**Data on band gap and effective electron mass for crystals that contain oxygen**

We report the calculated band gap and effective electron mass of 17 crystals that contain oxygen. All values come from PBE+U runs in SIESTA.

```json
[
  {"crystal": "Hf2TiPb3O9 (P3m1)", "band gap (eV)": 2.78, "electron mass (mₑ)": 0.32},
  {"crystal": "Sr2TiPbO6 (I4/m)", "band gap (eV)": 1.19, "electron mass (mₑ)": 0.38},
  {"crystal": "Nb2Pb3O8 (C2)", "band gap (eV)": 2.92, "electron mass (mₑ)": 1.00},
  {"crystal": "YAl2Cu3O6 (C2/m)", "band gap (eV)": 1.94, "electron mass (mₑ)": 0.56},
  {"crystal": "YV2InO8 (I-4)", "band gap (eV)": 1.97, "electron mass (mₑ)": 1.74},
  {"crystal": "BaSrZr2O6 (Amm2)", "band gap (eV)": 3.12, "electron mass (mₑ)": 0.55},
  {"crystal": "Ca2ZrTiO6 (C2/m)", "band gap (eV)": 3.00, "electron mass (mₑ)": 0.86},
  {"crystal": "BaSrZrTiO6 (Pmmm)", "band gap (eV)": 2.50, "electron mass (mₑ)": 0.63},
  {"crystal": "WSO6 (P4mm)", "band gap (eV)": 1.00, "electron mass (mₑ)": 1.25},
  {"crystal": "ZrHf3O8 (C222)", "band gap (eV)": 4.13, "electron mass (mₑ)": 0.64},
  {"crystal": "TiSiO4 (Cmmm)", "band gap (eV)": 1.40, "electron mass (mₑ)": 0.87},
  {"crystal": "MnFeS2O8 (Amm2)", "band gap (eV)": 2.62, "electron mass (mₑ)": 8.12},
  {"crystal": "K2TaSbO6 (Fm-3m)", "band gap (eV)": 1.71, "electron mass (mₑ)": 0.34},
  {"crystal": "Ba2TiPbO6 (P4mm)", "band gap (eV)": 0.53, "electron mass (mₑ)": 0.44},
  {"crystal": "LuV2BiO8 (I-4)", "band gap (eV)": 2.58, "electron mass (mₑ)": 2.71},
  {"crystal": "CdNiO2 (R-3m)", "band gap (eV)": 0.52, "electron mass (mₑ)": 0.18},
  {"crystal": "YCuO2 (R-3m)", "band gap (eV)": 2.69, "electron mass (mₑ)": 0.66}
]
```

With 8.12 mₑ, MnFeS2O8 shows the largest effective electron mass. CdNiO2 shows the smallest, with 0.18 mₑ. The effective electron mass varies without a discernible dependence on the band gap. Although MnFeS2O8 and LuV2BiO8 share almost the same band gap (2.62 eV, 2.58 eV), their effective electron masses differ clearly, at 8.12 mₑ and 2.71 mₑ.